Below are PBE values of maximum shift of a host atom, maximum gap near the Fermi level and defect formation energy for 11 oxygen interstitials, all calculated with VASP.

| crystal | crystal structure | defect | max. shift of a host atom (Å) | max. gap near the Fermi level (eV) | defect formation energy (eV) |
|---|---|---|---|---|---|
| BiFeO3 | R3c | O interstitial, cell of 31 atoms | 0.87 | 0.87 | 1.4 |
| LiAg3O2 | Ibam | O interstitial, cell of 25 atoms | 0.61 | 0.23 | 1.2 |
| SiC | I-4m2 | O interstitial, +1% biaxial strain in the (001) plane, cell of 33 atoms | 0.47 | 1.06 | 1.2 |
| GaAl3As4 | Pm | O interstitial, cell of 33 atoms | 0.54 | 1.11 | -1.6 |
| Ba2HfTiO6 | Amm2 | O interstitial, cell of 31 atoms | 0.78 | 2.40 | 1.2 |
| Ga4GeO8 | C2/m | O interstitial, cell of 27 atoms | 0.94 | 1.40 | 2.1 |
| Sc4InN5 | C2/m | O interstitial, cell of 31 atoms | 0.63 | 1.12 | 0.8 |
| ScGaN2 | R-3m | O interstitial, cell of 29 atoms | 0.57 | 1.73 | 0.8 |
| HfO2 | Pbca | O interstitial, cell of 25 atoms | 0.74 | 3.87 | 1.4 |
| CsKBr2 | R-3m | O interstitial, cell of 29 atoms | 0.46 | 2.72 | 0.9 |
| Ga4AsP3 | P-43m | O interstitial, cell of 33 atoms | 0.49 | 1.18 | -1.3 |

In most cases, the higher the defect formation energy, the larger the maximum shift of a host atom. The trend does not hold for the O interstitial in SiC and the O interstitial in Sc4InN5, among others: the O interstitial in SiC has the higher defect formation energy of the two (1.2 eV against 0.8 eV) but a smaller maximum shift of a host atom (0.47 Å against 0.63 Å). Each defect is neutral, and its energy assumes that atoms are exchanged with the pure elements.